## Band gap, electron affinity and ionisation energy of films with (010) faces

The table lists band gap, electron affinity and ionisation energy for 16 films with (010) faces. All values were calculated with HSE06@PBE in GPAW 26.7.0. Before these calculations, all structures had been relaxed with PBEsol.

```
crystal          crystal structure              film  band gap (eV)  electron affinity (eV)  ionisation energy (eV)
IrSbTe(010)                 Pca2_1            12.8 Å          0.906                   4.416                   5.322
Ga2InP3(010)                  Imm2            11.8 Å          1.525                   4.181                   5.705
AlIn2P3(010)                    Cc            12.2 Å          1.877                   3.929                   5.806
MgCd3Se2S2(010)                 Cm             8.4 Å          2.715                   3.880                   6.596
Ga3As2P(010)                  Imm2            17.8 Å          1.506                   3.842                   5.349
Ga2Se3(010)                     Cc             5.8 Å          2.254                   3.842                   6.096
ZnCd3HgTe5(010)                 Cm             6.8 Å          2.086                   3.486                   5.572
Si5Ge(010)                    Imm2  17.4 Å, H-capped          1.409                   3.467                   4.877
Ga3AlN4(010)                    Cm             6.3 Å          3.314                   3.464                   6.778
Li3AlGa2O6(010)               C2/m            13.0 Å          4.434                   2.635                   7.069
BaSeS(010)                      Cc             7.2 Å          2.051                   2.296                   4.347
BaSeO3(010)                 P2_1/m            11.3 Å          4.916                   2.209                   7.125
NaLiAl2O4(010)                C2/m             4.3 Å          4.056                   2.204                   6.260
Bi2O3(010)                  P2_1/c             4.0 Å          4.285                   1.925                   6.209
K4NaCl5(010)                  Immm             9.2 Å          6.191                   1.070                   7.261
K3Na2Cl5(010)                 Immm            12.1 Å          6.249                   1.069                   7.318
```

K3Na2Cl5(010) has the highest ionisation energy in the table, 7.318 eV. BaSeS(010) has the lowest ionisation energy, 4.347 eV. The ionisation energy follows the band gap in most cases. A larger band gap tends to mean a higher ionisation energy. An example that breaks the trend is BaSeS(010), whose band gap of 2.051 eV is larger than the 1.506 eV of Ga3As2P(010), but whose ionisation energy of 4.347 eV is lower than the 5.349 eV of Ga3As2P(010). ZnCd3HgTe5(010) and AlIn2P3(010) also break the trend. ZnCd3HgTe5(010) has the larger band gap (2.086 eV against 1.877 eV), but its ionisation energy of 5.572 eV is lower than the 5.806 eV of AlIn2P3(010). Similar band gap does not mean similar ionisation energy here. ZnCd3HgTe5(010) and BaSeS(010) have 2.086 eV and 2.051 eV, but 5.572 eV and 4.347 eV.